Density, mean nearest-neighbour distance and band gap of crystals that contain lithium

We calculated the density, mean nearest-neighbour distance and band gap of 15 crystals that contain lithium with rev-vdW-DF2 in CP2K. The table gives the values. No calculation was needed for the mean atomic mass, which followed from the formula.

```
crystal        structure  density (g/cm³)  mean atomic mass (u)  mean nearest-neighbour distance (Å)  band gap (eV)
Li2SiO3           Cmc2_1              2.5                 14.99                               1.7326          5.125
LiTeH             Pmc2_1              3.3                 45.18                               2.0659          1.888
LiCl            wurtzite              1.7                 21.20                               2.3732          5.789
LiNbS2          P6_3/mmc              4.3                 40.99                               2.5198          0.734
NaLiSc2S4         P4/mmm              2.8                 31.01                               2.5578          0.000
Li2Cu                R3m              3.0                 25.81                               2.6587          0.000
LiMgPd2          Heusler              6.9                 61.02                               2.6768          0.000
NaLiSc2Se4        P4/mmm              4.3                 54.47                               2.6925          0.000
LiCdAs      half-Heusler              5.0                 64.76                               2.7495          0.000
Li7Sn2              Cmmm              2.9                 31.78                               2.7760          0.000
LiAuSb            P4_222              7.8                108.56                               2.8216          0.000
LiIn2Rh          Heusler              8.1                 84.87                               2.8249          0.000
BaLiP              P-6m2              3.8                 58.41                               2.8273          0.621
BaLiAs             P-6m2              4.5                 73.06                               2.9018          0.519
KLiTe           P6_3/mmc              3.2                 57.88                               3.0283          2.179
```

A higher mean atomic mass tended to go with a larger mean nearest-neighbour distance in this set. Comparing LiTeH with Li2Cu went against the tendency: the mean atomic mass of LiTeH was higher (45.18 u against 25.81 u), yet its mean nearest-neighbour distance was smaller (2.0659 Å against 2.6587 Å).